# The volumes per atom of crystals of space group P3m1 from calculations

Below, the table shows the volumes per atom of 14 crystals of space group P3m1, as we calculate them with WC in SIESTA 5.4.2. The formula of each crystal fixes its mean atomic mass, so this column is not a result of the calculations.

```
crystal      volume per atom (Å³)  mean atomic mass (u)
ZnHgTeSe                    28.98                118.14
Zn5PbTe3Se3                 28.01                 96.15
Ga3Sb2As                    27.08                 87.94
GaAlSb2                     29.38                 85.06
InNi2CuSb                   15.81                 83.50
AlIn3As3N                   23.82                 76.28
GaIn2SbN2                   18.92                 74.86
Be3Cd3Se5S                  21.55                 65.93
Ga3As2N                     19.20                 62.17
ZnBe3Se4                    18.25                 51.04
MgNiCu                      12.94                 48.85
BeCdNCl                     17.02                 42.72
AlCuNF                      11.74                 30.88
NbSi5C6                     11.12                 25.45
```

Most crystals follow one pattern here: the larger the volume per atom, the higher the mean atomic mass. The trend breaks for Ga3As2N and InNi2CuSb. Although the volume per atom of Ga3As2N is larger (19.20 Å³, compared with 15.81 Å³ for InNi2CuSb), the mean atomic mass of Ga3As2N is lower (62.17 u, compared with 83.50 u). Of all the crystals here, GaAlSb2 shows the largest volume per atom, at 29.38 Å³, while NbSi5C6 shows the smallest volume per atom, at 11.12 Å³.